### Crystals of three elements: formation energy and volume per atom

We ran PBEsol in CP2K on 8 crystals of three elements. What came out is the formation energy and volume per atom you see in the table. Everything is calculated except the mean atomic mass. That one you read off the formula.

<table>
<tr><th>crystal</th><th>structure</th><th>mean atomic mass (u)</th><th>formation energy (eV/atom)</th><th>volume per atom (Å³)</th></tr>
<tr><td>NiPtSi2</td><td>Pmn2_1</td><td>77.49</td><td>−0.624</td><td>13.5</td></tr>
<tr><td>TaCoSi</td><td>half-Heusler</td><td>89.32</td><td>−0.672</td><td>14.5</td></tr>
<tr><td>Co2Pt3Si10</td><td>I4/mmm</td><td>65.60</td><td>−0.519</td><td>14.6</td></tr>
<tr><td>TiTaMo2</td><td>Heusler</td><td>105.18</td><td>−0.136</td><td>15.9</td></tr>
<tr><td>Cd2HgO3</td><td>Cm</td><td>78.90</td><td>−0.761</td><td>16.9</td></tr>
<tr><td>AuBiS4</td><td>P2/m</td><td>89.03</td><td>−0.149</td><td>22.8</td></tr>
<tr><td>CdHg2Te3</td><td>C222</td><td>149.40</td><td>−0.204</td><td>35.4</td></tr>
<tr><td>CsPbBr3</td><td>Pnma</td><td>115.96</td><td>−1.483</td><td>37.9</td></tr>
</table>

The formation energy doesn't tell you much about the mean atomic mass here. They aren't related in any clear way. For the formation energy, the two ends are TiTaMo2 at −0.136 eV/atom and CsPbBr3 at −1.483 eV/atom.